Table of maximum atomic spin moment and gap between filled and empty levels: point defects in crystals that contain sulfur

This page collects calculated values of maximum atomic spin moment and gap between filled and empty levels for 9 point defects in crystals that contain sulfur. All calculations were carried out in VASP 6.6.1 with HSE06. Before these calculations, all structures were relaxed with PBE.

| crystal | crystal structure | defect | max. spin moment of an atom (μB) | gap between filled and empty levels (eV) |
|---|---|---|---|---|
| Sn3Se4S2 | – | Ga-doped, sheet, cell of 27 atoms | 0.247 | 0.1 |
| ScAlGaInS6 | R3 | Sn-doped, cell of 40 atoms | 0.245 | 0.3 |
| GaS | – | Ga-on-S antisite, sheet, cell of 36 atoms | 0.185 | 0.3 |
| Zn2SeS | P3m1 | As-doped, +1% biaxial strain in the (0001) plane, cell of 36 atoms | 0.219 | 0.3 |
| Li4SeS | R-3m | 25% As | 0.340 | 0.3 |
| GeSeS | Cc | 25% Ga | 0.314 | 0.7 |
| PtSn2Se2S4 | – | P-doped, sheet, cell of 27 atoms | 0.280 | 1.1 |
| ZnS | wurtzite | 5.56% Fe | 3.517 | 3.2 |
| CaSO4 | F-43m | S vacancy, cell of 23 atoms | 1.283 | 3.4 |

Among the crystals listed, ZnS with 5.56% Fe has the largest maximum atomic spin moment, at 3.517 μB, while the Ga-on-S antisite in GaS has the smallest, at 0.185 μB. Crystals with a larger gap between filled and empty levels tend to have a larger maximum atomic spin moment as well, although the trend is not without exceptions. One departure concerns the Ga-on-S antisite in GaS and Ga-doped Sn3Se4S2. The gap between filled and empty levels is 0.3 eV for the Ga-on-S antisite in GaS and 0.1 eV for Ga-doped Sn3Se4S2, while the maximum atomic spin moment is 0.185 μB and 0.247 μB respectively, so the maximum atomic spin moment of the Ga-on-S antisite in GaS is smaller despite the larger gap between filled and empty levels. Another exception concerns P-doped PtSn2Se2S4 and Li4SeS with 25% As. Although the gap between filled and empty levels of P-doped PtSn2Se2S4 (1.1 eV) is larger than that of Li4SeS with 25% As (0.3 eV), the maximum atomic spin moment of P-doped PtSn2Se2S4 (0.280 μB) is smaller than that of Li4SeS with 25% As (0.340 μB). A mean maximum atomic spin moment of 0.280 μB is found for the 5 crystals that contain selenium, against 1.307 μB for all other entries.